## Density, longitudinal speed of sound, Young's modulus and volume per atom for a set of crystals that contain nickel

The table below lists the density, longitudinal speed of sound, Young's modulus and volume per atom of 11 crystals that contain nickel, as calculated with HISS in the unnamed plane-wave code.

```
crystal         structure  density (g/cm³)  longitudinal speed of sound (km/s)  Young's modulus (GPa)  volume per atom (Å³)
Sr2NiCuP2           P-6m2            4.930                                5.26                 110.08                  20.2
NiSi2            fluorite            4.988                                7.15                 159.77                  12.7
Sr2NiCuAs2          P-6m2            5.663                                4.58                  95.37                  21.9
Sr2NiCuSb2          P-6m2            5.822                                4.04                  73.99                  25.7
TiNiGe       half-Heusler            6.860                                6.71                 252.64                  14.5
NiGe2            fluorite            7.543                                4.89                 106.10                  15.0
Ti4Ni3PtGe4         P-43m            7.774                                6.19                 233.86                  15.2
Ti2NiPtGe2          P-4m2            8.633                                5.83                 222.70                  15.9
Ti4NiPt3Ge4         P-43m            9.426                                5.54                 212.77                  16.5
NiMo3               Pm-3n           10.292                                6.60                 310.92                  14.0
NiCuPd4Sn2           Pmmm           10.853                                4.59                 143.32                  15.0
```

- Crystals with a higher Young's modulus mostly have a higher longitudinal speed of sound as well.
- Ti4Ni3PtGe4 and NiSi2 run against this tendency. Although Ti4Ni3PtGe4 has the higher Young's modulus (233.86 GPa, compared with 159.77 GPa for NiSi2), its longitudinal speed of sound of 6.19 km/s is lower than the 7.15 km/s of NiSi2.
- For the 3 crystals that contain strontium, the mean Young's modulus is 93.15 GPa. For the remaining crystals it is 205.26 GPa.